### Effective electron mass, density and minimum direct gap of crystals that contain hafnium

Calculated values of the effective electron mass, density and minimum direct gap follow for 8 crystals that contain hafnium. The method is PBE+D3(BJ), and the program is VASP. The mean atomic mass requires no calculation beyond the formula.

| crystal | structure | mean atomic mass (u) | electron mass (mₑ) | density (g/cm³) | minimum direct gap (eV) |
|---|---|---|---|---|---|
| ZrHfO4 | C2/m | 55.62 | 1.165 | 6.6 | 4.30 |
| ZrHf3S8 | P-3m1 | 73.60 | 0.560 | 5.7 | 0.92 |
| Hf2SnS6 | P-3m1 | 74.23 | 0.502 | 5.6 | 1.63 |
| Hf3PtS8 | P2/m | 82.25 | 0.687 | 6.6 | 1.09 |
| HfSn3Se6S2 | P3m1 | 89.38 | 0.485 | 6.0 | 0.89 |
| HfI2F2 | Cmmm | 94.06 | 1.159 | 5.1 | 1.61 |
| HfSeS | Pm | 96.51 | 0.448 | 7.0 | 0.39 |
| HfSnSe4 | C2/m | 102.18 | 0.627 | 6.8 | 0.73 |

In most cases, a crystal whose minimum direct gap is larger also has a larger effective electron mass. An exception: Hf2SnS6, with a larger minimum direct gap than Hf3PtS8 (1.63 eV against 1.09 eV), has an effective electron mass of 0.502 mₑ, which is smaller than the 0.687 mₑ of Hf3PtS8.